Films that contain sulfur: calculated band gap, electron affinity, ionisation energy and mean nearest-neighbour distance

This table gathers calculated values of the band gap, electron affinity, ionisation energy and mean nearest-neighbour distance for 7 films that contain sulfur. All of them come from PBEsol calculations run in GPAW 26.7.0.

```
crystal             crystal structure                     film  band gap (eV)  electron affinity (eV)  ionisation energy (eV)  mean nearest-neighbour distance (Å)
MnZnS2(11-20)                    P3m1                    7.7 Å            0.4                   4.539                   4.979                               2.2907
Ge4TeSeS2(010)                     Cm                    5.9 Å            0.6                   4.233                   4.825                               2.4458
LiCuS2(100)                      Pnnm                   11.7 Å            0.6                   5.245                   5.862                               2.2900
K3Ag2Bi5S10(11-20)                  –  10 Å, Ag at the surface            0.7                   4.599                   5.318                               2.6824
InTlS2(11-20)                    R-3m                    5.8 Å            0.8                   4.006                   4.842                               2.6078
SnPbTeS(11-20)                    R3m                    4.3 Å            1.2                   3.513                   4.693                               2.7153
ZnS(10-10)                          –   10 Å, S at the surface            2.3                   3.697                   5.964                               2.2648
```

Of the crystals in the table, ZnS(10-10) has the highest ionisation energy, at 5.964 eV, and SnPbTeS(11-20) the lowest ionisation energy, at 4.693 eV. In general, a larger mean nearest-neighbour distance goes along with a lower ionisation energy in these crystals, with some exceptions. The comparison between K3Ag2Bi5S10(11-20) and Ge4TeSeS2(010) departs from this pattern, since K3Ag2Bi5S10(11-20) has the larger mean nearest-neighbour distance, 2.6824 Å against 2.4458 Å, while its ionisation energy is higher, 5.318 eV against 4.825 eV.